The table below lists the formation energy, effective electron mass and band gap of 10 crystals that contain tellurium, calculated with PBEsol in Quantum ESPRESSO 7.5. The column with the mean atomic mass is derived from the formula, not from the calculated results.

```
crystal            formation energy (eV/atom)  mean atomic mass (u)  electron mass (mₑ)  band gap (eV)
Pb3TeSeS (P3m1)                        −0.480                143.37               0.117            0.3
ZnTe (P6_422)                          −0.266                 96.49               0.056            0.5
Zn3PbTe2Se2 (Cm)                       −0.385                102.06               0.182            0.8
Zn5Cd2Te7 (R3m)                        −0.364                103.21               0.076            0.8
MgCd2Te2Se (P3m1)                      −0.624                 97.22               0.094            0.8
Be4Te3Se (P-4m2)                       −0.439                 62.23               0.346            1.7
Mg4TeS3 (Cm)                           −1.234                 40.12               0.249            1.8
Mg4TeSe2S (Cm)                         −1.149                 51.85               0.194            1.9
Mg6TeSe3S2 (C2)                        −1.203                 47.87               0.200            2.3
Mg5Te4Se (I-4)                         −0.894                 71.09               0.168            2.3
```

The largest effective electron mass in the table is found for Be4Te3Se (0.346 mₑ), and the smallest effective electron mass for ZnTe (0.056 mₑ). A higher mean atomic mass mostly goes together with a smaller effective electron mass in this table. Exceptions exist, such as Pb3TeSeS compared with ZnTe. The mean atomic mass of Pb3TeSeS (143.37 u) is higher than that of ZnTe (96.49 u), but its effective electron mass (0.117 mₑ) is larger than 0.056 mₑ. Of the crystals listed, 3 contain zinc. Their mean effective electron mass is 0.105 mₑ, against 0.195 mₑ for the remainder.

It cannot be concluded from such calculations that every one of these crystals can be synthesised. Some are known only as hypothetical structures.